Mean nearest-neighbour distance and work function in films that contain tungsten

This table covers 17 films that contain tungsten. Its columns hold the mean nearest-neighbour distance and work function, which we obtain from PBE calculations in the unnamed plane-wave code.

| crystal | crystal structure | film | mean nearest-neighbour distance (Å) | work function (eV) |
|---|---|---|---|---|
| TaWO4(100) | P-42_1m | 9.9 Å | 1.9645 | 4.9 |
| Ru3W3S2O10(100) | – | 10 Å, S at the surface | 1.9816 | 4.8 |
| W3Mo(010) | Cmmm | 6.7 Å | 2.6884 | 4.8 |
| TaReW(10-10) | – | 8 Å, Re at the surface | 2.5674 | 4.7 |
| WSiC2(11-20) | P6_3mc | 4.7 Å | 1.8810 | 4.7 |
| NbW2Mo(001) | – | 9 Å, Nb at the surface | 2.6903 | 4.6 |
| TiW2(010) | Cmmm | 20.2 Å | 2.6991 | 4.5 |
| Nb2W3(010) | Fmmm | 4.5 Å | 2.6525 | 4.5 |
| WSi2(11-20) | P6_422 | 10.0 Å | 2.5399 | 4.5 |
| WN(11-20) | WC type | 11.5 Å | 2.1476 | 4.5 |
| Nb3WSi8(010) | Immm | 4.1 Å | 2.5042 | 4.4 |
| WGe(001) | P2_13 | 10.0 Å | 2.5417 | 4.3 |
| TiAl4W(010) | Amm2 | 7.7 Å | 2.6916 | 4.3 |
| TaW2(10-10) | – | 8 Å, W at the surface | 2.6171 | 4.3 |
| HfWN2(11-20) | P-6m2 | 5.9 Å | 2.0969 | 4.1 |
| TaWMo(10-10) | – | 8 Å, Mo at the surface | 2.6109 | 4.0 |
| HfWO4(010) | Cmmm | 7.0 Å | 1.9805 | 3.5 |

- We find the largest mean nearest-neighbour distance for TiW2(010), at 2.6991 Å, and the smallest mean nearest-neighbour distance for WSiC2(11-20), at 1.8810 Å.
- In this table, the mean nearest-neighbour distance and the work function show no clear relation.
- For Ru3W3S2O10(100) and HfWO4(010), the mean nearest-neighbour distance is almost equal at 1.9816 Å and 1.9805 Å, whereas the work function comes to 4.8 eV and 3.5 eV.